### Crystals of space group P-43m and their band gaps

We used VASP with HSEsol to calculate the band gaps of 16 crystals of space group P-43m. The table shows the values. The structures used here had been relaxed with PBEsol. Unlike the other columns, the mean atomic mass comes from the formula, not from the calculations.

```
crystal      band gap (eV)  mean atomic mass (u)
ZrHf3Pt4Ge4          1.586                 141.5
KVCu3S4              0.000                  45.4
Mg4ZrN4              3.650                  27.2
Si5Ge3               0.991                  44.8
Al4Sb3P              1.497                  63.0
Mg4VN4               0.000                  22.7
AlIn3Sb4             0.843                 107.3
Cd4SeS3              1.839                  78.1
Si7Sn                0.667                  39.4
Al4AsP3              1.886                  34.5
Zr3HfPt4Ge4          1.624                 126.9
NbCu3Se4             2.165                  74.9
Mg4HfN4              3.536                  36.9
Ga4PN3               0.646                  44.0
Mg4TiN4              3.566                  22.3
GaIn3P4              1.598                  67.3
```

Replacing one element by the next in its group does not shift the band gap in a fixed direction: Mg4TiN4 3.566 eV, Mg4ZrN4 3.650 eV, Mg4HfN4 3.536 eV. The mean atomic mass and the band gap show no clear relation in this table.

Averaged over the 4 crystals that contain magnesium, the band gap is 2.688 eV. The other crystals average 1.278 eV. Although Mg4VN4 and Mg4TiN4 have similar mean atomic masses, 22.7 u and 22.3 u, their band gaps of 0.000 eV and 3.566 eV are clearly different. These calculations do not show whether all of these crystals can be made. Some exist only on paper.